For 6 crystals of the NiAs type, the lattice parameter c, volume per atom and density were calculated with r2SCAN+SOC in the unnamed plane-wave code and collected in the table below.

| crystal | c (Å) | volume per atom (Å³) | density (g/cm³) |
|---|---|---|---|
| ThBi | 7.775 | 35.169 | 10.4 |
| PdTe | 5.735 | 21.756 | 8.9 |
| PtBi | 5.534 | 22.997 | 14.6 |
| PtSb | 5.518 | 20.854 | 12.6 |
| PtAs | 5.475 | 17.761 | 12.6 |
| PtSn | 5.465 | 20.238 | 12.9 |

At the two ends of the range of lattice parameter c stood ThBi with 7.775 Å and PtSn with 5.465 Å. In most pairs of crystals, the one with the larger volume per atom also had the larger lattice parameter c.

Not every pair followed it. PtBi had a larger volume per atom than PdTe (22.997 Å³ against 21.756 Å³), but a lattice parameter c of 5.534 Å, which was smaller than the 5.735 Å of PdTe. The series PtAs 5.475 Å, PtSb 5.518 Å, PtBi 5.534 Å differed in only one element, taken from successive rows of one group, and its lattice parameter c increased step by step.